The table lists degree of spin polarisation near the Fermi level and Fermi velocity for 12 crystals that contain manganese. All values were calculated with PBEsol in VASP 6.6.1. Structure relaxation was done in a separate step with PBE.

```
crystal,degree of spin polarisation (%),mean Fermi velocity (×10⁵ m/s)
Mn2BiSb (P-6m2),1.31,5.045
Mn2PbSb (P-6m2),11.62,4.827
MnCdPI (P3m1),21.00,3.603
MnAlPtSn (F-43m),27.56,3.069
Mn2HgGe (Pmmm),31.25,2.834
MnBC (P-6m2),41.41,4.674
Mn2CdSb (P-6m2),41.52,3.145
MnFeNi (I4mm),45.21,2.213
Mn2HgSn (Pmmm),45.30,3.234
MnFe3 (P2/m),47.07,2.534
MnFe2 (CdI2 type),53.37,2.660
MnAlNiSn (F-43m),57.82,2.995
```

The data show an inverse tendency. A higher Fermi velocity generally comes with a lower degree of spin polarisation near the Fermi level. The tendency does not hold for every pair. For Mn2HgSn, the Fermi velocity is higher than for Mn2HgGe (3.234 ×10⁵ m/s and 2.834 ×10⁵ m/s), but the degree of spin polarisation near the Fermi level is higher (45.30 % and 31.25 %).

Whether each crystal can be made is not determined by calculations of this kind. Some are known only on paper.